## Computed maximum atomic spin moment and band gap of crystals that contain manganese

This table collects calculated values of maximum atomic spin moment and band gap for 8 crystals that contain manganese. The calculations used HSE06 as implemented in VASP 6.6.1. The crystal structures had been relaxed beforehand with a different method, PBEsol. The mean atomic mass is not a result of the calculations. It follows directly from the formula.

\begin{tabular}{lrrrr}
\hline
crystal & structure & max. spin moment of an atom (μB) & mean atomic mass (u) & band gap (eV) \\
\hline
MnPtSb & half-Heusler & 4.3 & 123.93 & 0.00 \\
Mn2Te3 & R-3c & 3.9 & 98.54 & 0.00 \\
MgMn3Te4 & P-4m2 & 4.4 & 87.44 & 2.83 \\
MnCdSe2 & Cm & 4.4 & 81.32 & 2.35 \\
MgMnTeSe & Pmm2 & 4.5 & 71.45 & 2.04 \\
MnIn2AgS4 & I-42m & 4.3 & 65.09 & 0.00 \\
CaMnAsF & P4/nmm & 4.0 & 47.23 & 1.52 \\
RbKMnF4 & I4mm & 4.6 & 36.50 & 4.07 \\
\hline
\end{tabular}

Where the band gap is larger, the maximum atomic spin moment is usually larger too. MgMn3Te4 and MgMnTeSe form an exception. The band gap of MgMn3Te4 (2.83 eV) is larger than that of MgMnTeSe (2.04 eV). Even so, the maximum atomic spin moment of MgMn3Te4 (4.4 μB) is smaller than that of MgMnTeSe (4.5 μB).